## Crystals of space group Cmcm that contain silicon and their formation energy, lattice parameter b, Debye temperature and entropy at 298 K

Listed here are 7 crystals of space group Cmcm that contain silicon together with their formation energy, lattice parameter b, Debye temperature and entropy at 298 K, each value having been calculated at the PET-OMAD-S level in UPET 0.3.1.

| crystal | formation energy (eV/atom) | b (Å) | elastic Debye temperature (K) | entropy at 298 K (J/(K·mol of atoms)) |
|---|---|---|---|---|
| ScSi | -0.91 | 9.8262 | 570.17 | 23 |
| TiSi2 | -0.67 | 13.3514 | 669.41 | 20 |
| CaSi | -0.59 | 10.6397 | 471.66 | 28 |
| ZrSi | -1.03 | 9.8449 | 498.62 | 25 |
| ZrSi2 | -0.76 | 14.5596 | 561.10 | 23 |
| SrSi | -0.52 | 11.2588 | 308.72 | 34 |
| YSi | -0.93 | 10.4648 | 433.46 | 28 |

A higher entropy at 298 K is usually accompanied by a lower Debye temperature in this table. At the upper end of the range of entropies at 298 K stands SrSi with 34 J/(K·mol of atoms), and at the lower end TiSi2 with 20 J/(K·mol of atoms).